### Calculated elastic constant C44, elastic constant C11, formation energy and transverse speed of sound of crystals that contain hafnium

This table holds calculated elastic constant C44, elastic constant C11, formation energy and transverse speed of sound for 10 crystals that contain hafnium. I ran the calculations in UPET at the PET-OMat-S level.

```json
[
  {"crystal": "Hf4AlN3", "structure": "P6_3/mmc", "C44 (GPa)": 127, "C11 (GPa)": 344, "formation energy (eV/atom)": -1.47, "transverse speed of sound (km/s)": 3.16},
  {"crystal": "ZrHfAl2Ni2", "structure": "P-62m", "C44 (GPa)": 94, "C11 (GPa)": 213, "formation energy (eV/atom)": -0.65, "transverse speed of sound (km/s)": 2.77},
  {"crystal": "HfZnN2", "structure": "I4_1/amd", "C44 (GPa)": 103, "C11 (GPa)": 374, "formation energy (eV/atom)": -0.98, "transverse speed of sound (km/s)": 3.04},
  {"crystal": "SrHfSb2Te2", "structure": "P4mm", "C44 (GPa)": 18, "C11 (GPa)": 73, "formation energy (eV/atom)": -0.73, "transverse speed of sound (km/s)": 1.75},
  {"crystal": "HfVCN", "structure": "R3m", "C44 (GPa)": 146, "C11 (GPa)": 446, "formation energy (eV/atom)": -1.04, "transverse speed of sound (km/s)": 3.82},
  {"crystal": "Hf4VN3", "structure": "P6_3/mmc", "C44 (GPa)": 77, "C11 (GPa)": 300, "formation energy (eV/atom)": -1.29, "transverse speed of sound (km/s)": 2.58},
  {"crystal": "Hf2TaSi2", "structure": "P4/mbm", "C44 (GPa)": 123, "C11 (GPa)": 324, "formation energy (eV/atom)": -0.80, "transverse speed of sound (km/s)": 3.04},
  {"crystal": "HfTiN2", "structure": "R3m", "C44 (GPa)": 72, "C11 (GPa)": 309, "formation energy (eV/atom)": -1.49, "transverse speed of sound (km/s)": 3.20},
  {"crystal": "HfNiSi", "structure": "half-Heusler", "C44 (GPa)": 90, "C11 (GPa)": 294, "formation energy (eV/atom)": -0.81, "transverse speed of sound (km/s)": 3.21},
  {"crystal": "HfCrN2", "structure": "P4/mmm", "C44 (GPa)": 93, "C11 (GPa)": 402, "formation energy (eV/atom)": -1.12, "transverse speed of sound (km/s)": 3.56}
]
```

No crystal here has an elastic constant C44 above that of HfVCN (146 GPa) or below that of SrHfSb2Te2 (18 GPa). The elastic constant C44 tends to grow with the elastic constant C11, with some exceptions. One deviation concerns HfTiN2 and ZrHfAl2Ni2: with 309 GPa against 213 GPa, HfTiN2 has the higher elastic constant C11, yet its elastic constant C44, 72 GPa, is lower than the 94 GPa of ZrHfAl2Ni2.